Density of states near the Fermi level, formation energy and degree of spin polarisation near the Fermi level for a set of crystals of space group Im-3m

Listed here are 7 crystals of space group Im-3m with their density of states near the Fermi level, formation energy and degree of spin polarisation near the Fermi level, calculated with PBE in VASP.

| crystal | DOS within 0.2 eV of the Fermi level (states/eV per atom) | formation energy (eV/atom) | degree of spin polarisation (%) |
|---|---|---|---|
| Fe5W3 | 1.04 | 0.1517 | 35 |
| Mn3Ni5 | 0.82 | −0.0352 | 59 |
| MnAl3Ni4 | 0.56 | −0.5220 | 23 |
| Mn3Co5 | 0.99 | 0.0033 | 3 |
| Mn3Fe5 | 1.18 | 0.0833 | 49 |
| Au7Mo | 0.44 | 0.2660 | 27 |
| Co3NiPt4 | 1.68 | 0.0622 | 84 |

We find no clear link between the density of states near the Fermi level and the formation energy here. The formation energy is highest for Au7Mo and lowest for MnAl3Ni4. For the 3 crystals that contain nickel, the mean formation energy is −0.1650 eV/atom, against 0.1261 eV/atom for the rest.